Computed minimum direct gaps for crystals of four elements

The minimum direct gaps reported here for 8 crystals of four elements are calculated values. I obtained them with PBE0@PBE, as implemented in GPAW 26.7.0, and list them in the table. The structures used here had been relaxed with PBE in advance. I obtained the mean atomic mass from the chemical formula alone, not from the calculations.

| crystal | structure | minimum direct gap (eV) | mean atomic mass (u) |
|---|---|---|---|
| Ga2B3P2N3 | Cm | 3.486 | 27.6 |
| Ba2MgWO6 | Fm-3m | 5.349 | 57.9 |
| Tl3AsSe2S | Cm | 2.148 | 125.4 |
| GaPb2SbO6 | P4/mmm | 2.425 | 70.2 |
| SiGeSn2O8 | Cmm2 | 3.651 | 38.8 |
| Cs2PtI3Cl3 | R3m | 2.815 | 105.3 |
| Y2TaNbO8 | C222 | 4.696 | 48.3 |
| Sr2InSbN4 | C2/m | 2.179 | 58.5 |

Crystals with a larger minimum direct gap tend to have a lower mean atomic mass, although the trend is not strict. An exception is Ba2MgWO6: its minimum direct gap of 5.349 eV is larger than that of Ga2B3P2N3 (3.486 eV), but its mean atomic mass is higher, 57.9 u compared with 27.6 u. The minimum direct gap ranges from 2.148 eV for Tl3AsSe2S to 5.349 eV for Ba2MgWO6. Calculations of this kind do not show whether all of these crystals can be made, and some of them exist only on paper.